In this exercise we look at 9 crystals of space group P3m1. For each one, the effective hole mass and elastic constant C33 were calculated with PBEsol, using VASP.

```json
[
  {"crystal": "AlIn5As3P3", "hole mass (mₑ)": 0.08, "C33 (GPa)": 120.05},
  {"crystal": "Pb2SeS", "hole mass (mₑ)": 0.26, "C33 (GPa)": 72.37},
  {"crystal": "Al4SbAs2P", "hole mass (mₑ)": 0.27, "C33 (GPa)": 142.08},
  {"crystal": "Al2BSbP2", "hole mass (mₑ)": 0.27, "C33 (GPa)": 192.11},
  {"crystal": "ScAgS2", "hole mass (mₑ)": 0.43, "C33 (GPa)": 126.07},
  {"crystal": "MgZn2Cd3S6", "hole mass (mₑ)": 0.44, "C33 (GPa)": 116.35},
  {"crystal": "YAl2InN4", "hole mass (mₑ)": 0.48, "C33 (GPa)": 258.79},
  {"crystal": "Be5CdSe6", "hole mass (mₑ)": 0.52, "C33 (GPa)": 172.38},
  {"crystal": "BaHfS3", "hole mass (mₑ)": 0.81, "C33 (GPa)": 81.22}
]
```

The elastic constant C33 and the effective hole mass do not seem to follow each other here in any clear way. The mean elastic constant C33 is 99.00 GPa for the 4 crystals that contain sulfur and 177.08 GPa for those that do not. The elastic constant C33 ranges from 72.37 GPa for Pb2SeS up to 258.79 GPa for YAl2InN4.